Crystals of space group P3m1 with their computed net spin moments per atom

Listed are 14 crystals of space group P3m1 together with their net spin moments per atom. The numbers come from calculations with PW91, run in GPAW. The crystal structures were relaxed beforehand with PBEsol, a different method from the one used for the values here. No calculation is behind the mean atomic mass. It is fixed by the composition given in the formula.

```
crystal	mean atomic mass (u)	net moment per atom (μB)
HfTiCrN3	53	0.00
HfCrWN3	76	0.00
ZnCd2CuO4	52	0.07
In4CoCu3	89	0.15
AlCoRh	63	0.33
CoRhRu	88	0.45
Co5Au4Sn3	120	0.46
Co3Ru2Mo	79	0.50
Co3Ru2W	94	0.51
CrCuTeSe	81	0.76
Co5Ni2Pt3	100	1.06
CrCoTeSe	79	1.23
Fe2Co5Pt3	99	1.41
Mn2HgTe2Se	107	1.65
```

The net spin moment per atom mostly follows the mean atomic mass. Crystals whose mean atomic mass is higher generally show a larger net spin moment per atom. There are exceptions, Co5Au4Sn3 among them. Its mean atomic mass (120 u) is higher than that of CrCoTeSe (79 u), while its net spin moment per atom (0.46 μB) is smaller than that of CrCoTeSe (1.23 μB). Averaged over the 3 crystals that contain selenium, the net spin moment per atom is 1.21 μB, compared with 0.45 μB for the rest.